### Films that contain aluminium: minimum direct gap, ionisation energy and electron affinity

All values in this table were calculated with PBE+D3(BJ), using SIESTA 5.4.2. It covers the minimum direct gap, ionisation energy and electron affinity of 18 films that contain aluminium. Structural relaxation had been done separately, with PBE.

| crystal | crystal structure | film | minimum direct gap (eV) | ionisation energy (eV) | electron affinity (eV) |
|---|---|---|---|---|---|
| Al3Ga2As5(100) | I-4m2 | 6.1 Å | 0.662 | 5.156 | 4.80 |
| Al3BP4(010) | Cm | 5.6 Å | 0.797 | 5.391 | 4.66 |
| Al2GaAsP2(010) | Imm2 | 11.8 Å | 1.725 | 5.203 | 4.13 |
| InAlN2(100) | Pna2_1 | 8.6 Å | 1.187 | 5.152 | 4.13 |
| Al4SbAsP2(010) | Cm | 8.1 Å | 1.301 | 5.174 | 4.06 |
| Ga3AlAs4(010) | Cm | 10.2 Å | 1.058 | 4.931 | 4.03 |
| Al4InAs2P3(11-20) | R3m | 8.0 Å | 1.548 | 5.334 | 4.01 |
| AlGa2B2P5(11-20) | R3m | 3.6 Å | 1.452 | 5.336 | 3.97 |
| MgAlInO4(11-20) | R3m | 6.6 Å | 1.850 | 5.743 | 3.96 |
| AlGaCu2O4(11-20) | P-3m1 | 7.4 Å | 0.971 | 4.851 | 3.88 |
| Al2Ga3Sb5(100) | I-4m2 | 8.8 Å | 0.693 | 4.543 | 3.85 |
| AlIn4As3P2(11-20) | R3m | 8.5 Å | 1.263 | 5.021 | 3.76 |
| AlGa2Sb2As(010) | Imm2 | 4.3 Å | 1.176 | 4.787 | 3.61 |
| AlGa2As2P(11-20) | P3m1 | 4.0 Å | 1.966 | 5.405 | 3.51 |
| Al2Ga3As4P(11-20) | R3m | 4.0 Å | 1.972 | 5.385 | 3.51 |
| Al2Ga3As5(11-20) | R3m | 4.1 Å | 1.956 | 5.263 | 3.45 |
| AlGaPN(11-20) | R3m | 3.5 Å | 2.740 | 5.731 | 3.22 |
| AlN(10-10) | wurtzite | 8.1 Å | 2.636 | 5.569 | 2.99 |

Of all entries, Al3Ga2As5(100) had the largest electron affinity (4.80 eV) and AlN(10-10) the smallest (2.99 eV). A larger minimum direct gap mostly went together with a smaller electron affinity. Against the tendency, Al2GaAsP2(010) shows a larger minimum direct gap than Al2Ga3Sb5(100) (1.725 eV vs. 0.693 eV), while its electron affinity is larger (4.13 eV vs. 3.85 eV). The mean electron affinity was 3.45 eV among the 3 crystals that contain nitrogen and 3.95 eV among the rest.